### Point defects in crystals that contain bismuth, substitution energy and distance to the site's neighbours

We calculated substitution energy and distance to the site's neighbours for 11 point defects in crystals that contain bismuth with MACE-MPA-0+D3(BJ), running MACE 0.3.16. The values follow.

```
crystal        crystal structure                             defect  substitution energy (eV)  mean distance to neighbours (Å)
Ti4Bi2O11                   C2/m          S-doped, cell of 34 atoms                      4.13                             2.36
Bi3SbTe5Se                   R3m          I-doped, cell of 40 atoms                     −0.18                             3.20
ScGaBi2O6                     R3         Ge-doped, cell of 40 atoms                      0.96                             2.34
Bi5SbSe6                    P3m1         Sn-doped, cell of 36 atoms                     −0.06                             3.00
BiI                         C2/m          S-doped, cell of 24 atoms                      0.70                             2.63
MnBi2Te4                       –  Al-doped, sheet, cell of 28 atoms                     −0.37                             2.88
Bi2S3                          –  Br-doped, sheet, cell of 30 atoms                     −0.69                             3.13
Sc2BiSbTe2Se4                 P1          S-doped, cell of 30 atoms                     −0.35                             2.68
Bi4Te3S3                       –   P-doped, sheet, cell of 20 atoms                      1.40                             2.74
BiSbTe2                     P3m1         Pb-doped, cell of 36 atoms                      0.22                             3.03
CuBiSCl2                    Cmcm         As-doped, cell of 30 atoms                      1.34                             2.31
```

- Of all entries, S-doped Ti4Bi2O11 has the highest substitution energy (4.13 eV) and Br-doped Bi2S3 the lowest (−0.69 eV).
- Crystals with a larger distance to the site's neighbours mostly have a lower substitution energy.
- The tendency fails for Pb-doped BiSbTe2 and S-doped Sc2BiSbTe2Se4: distance to the site's neighbours 3.03 Å against 2.68 Å, substitution energy 0.22 eV against −0.35 eV. The crystal with the larger distance to the site's neighbours, Pb-doped BiSbTe2, has the higher substitution energy.
- The tendency likewise fails for S-doped Ti4Bi2O11 against As-doped CuBiSCl2: a larger distance to the site's neighbours (2.36 Å against 2.31 Å) goes with a higher substitution energy (4.13 eV against 1.34 eV).
- S-doped Ti4Bi2O11 and Ge-doped ScGaBi2O6 have nearly the same distance to the site's neighbours, 2.36 Å and 2.34 Å, but clearly different substitution energies, 4.13 eV and 0.96 eV.

The defects carry no charge, and their energies assume exchange of atoms with the pure elements.